# Notes on mean nearest-neighbour distance and formation energy of crystals of space group R3m

The table below lists the mean nearest-neighbour distance and formation energy of 10 crystals of space group R3m, which I calculated with LDA in CP2K.

| crystal | mean nearest-neighbour distance (Å) | formation energy (eV/atom) |
|---|---|---|
| AlBAsN | 1.777 | −0.7522 |
| MgAlGaO4 | 1.919 | −2.6184 |
| InGaZnO4 | 1.971 | −1.8889 |
| Al3InBAs5 | 2.347 | −0.1736 |
| Zn3Cd2Se5 | 2.458 | −0.5973 |
| Ga2TeSe | 2.481 | −0.4230 |
| ZnCd2Hg2Te5 | 2.741 | −0.2767 |
| InBi3Se3S3 | 2.770 | −0.4014 |
| SiPbBi2 | 2.787 | 0.3677 |
| BiAsTe2S | 2.850 | −0.1777 |

Sorting by mean nearest-neighbour distance roughly sorts by formation energy too, since larger mean nearest-neighbour distances tend to come with higher formation energies. I note InBi3Se3S3 against Al3InBAs5 as an exception: the mean nearest-neighbour distance is 2.770 Å vs. 2.347 Å, so the mean nearest-neighbour distance of InBi3Se3S3 is larger, while its formation energy, −0.4014 eV/atom, is lower than the −0.1736 eV/atom I get for Al3InBAs5. The mean nearest-neighbour distance ranges from 1.777 Å for AlBAsN to 2.850 Å for BiAsTe2S.